Crystals of space group Pmmm that contain platinum: lattice parameter b and mean nearest-neighbour distance

For this table we took 8 crystals of space group Pmmm that contain platinum and ran LDA calculations in SIESTA to get their lattice parameter b and mean nearest-neighbour distance.

```
crystal    b (Å)  mean nearest-neighbour distance (Å)
AlAgPtRh   3.995                                 2.68
Cu3Pt      3.466                                 2.50
VPdPt      3.739                                 2.64
Ag3Pt      4.012                                 2.78
FeCoNiPt   3.571                                 2.52
Fe2PdPt    3.675                                 2.62
Fe2Ni3Pt3  3.714                                 2.55
FeCoPtRh   3.691                                 2.57
```

Crystals whose mean nearest-neighbour distance was larger usually had a lattice parameter b that was larger as well, with some exceptions. An exception we marked was Fe2PdPt. Its mean nearest-neighbour distance of 2.62 Å was larger than the 2.55 Å of Fe2Ni3Pt3, but its lattice parameter b of 3.675 Å came out smaller than the 3.714 Å of Fe2Ni3Pt3. Ag3Pt stood out with the largest lattice parameter b of the set, 4.012 Å, and Cu3Pt with the smallest lattice parameter b, 3.466 Å.